Table of distance to the site's neighbours, gap between filled and empty levels and change in volume per atom: carbon-doped crystals that contain germanium

This table collects 10 carbon-doped crystals that contain germanium. Their distance to the site's neighbours, gap between filled and empty levels and change in volume per atom were calculated with GPAW at the PBEsol level.

| crystal | crystal structure | defect | mean distance to neighbours (Å) | gap between filled and empty levels (eV) | change in volume (%) |
|---|---|---|---|---|---|
| Si5Ge3 | Pm | C-doped, cell of 32 atoms | 2.021 | 0.1 | −4.2 |
| SiGe | wurtzite | C-doped, cell of 48 atoms | 1.996 | 0.3 | −2.9 |
| Si3Ge | R3m | C-doped, cell of 48 atoms | 1.999 | 0.4 | −2.8 |
| Ge6Te5S | P1 | C-doped, cell of 24 atoms | 2.842 | 0.1 | −2.7 |
| Si5Ge6Sn | P3m1 | C-doped, cell of 48 atoms | 2.042 | 0.0 | −2.6 |
| GeSnTe2 | R3m | C-doped, cell of 32 atoms | 2.865 | 0.1 | −1.6 |
| Ge2TeS | Cm | C-doped, cell of 32 atoms | 2.806 | 0.3 | −1.5 |
| GeTe | Cm | C-doped, −1.5% biaxial strain in the (11-20) plane, cell of 32 atoms | 2.861 | 0.2 | −1.0 |
| Si3Ge3N8 | Cc | C-doped, cell of 28 atoms | 1.863 | 0.6 | 1.0 |
| Ge3N4 | P6_3/m | C-doped, cell of 28 atoms | 1.908 | 0.3 | 1.2 |

Crystals with a larger gap between filled and empty levels tend to have a smaller distance to the site's neighbours, though not in every case. The trend does not hold for C-doped GeTe and C-doped Si5Ge6Sn. C-doped GeTe has a larger gap between filled and empty levels than C-doped Si5Ge6Sn (0.2 eV and 0.0 eV). Its distance to the site's neighbours of 2.861 Å is still larger than the 2.042 Å of C-doped Si5Ge6Sn. The largest gap between filled and empty levels in this set belongs to C-doped Si3Ge3N8 (0.6 eV). The smallest belongs to C-doped Si5Ge6Sn (0.0 eV).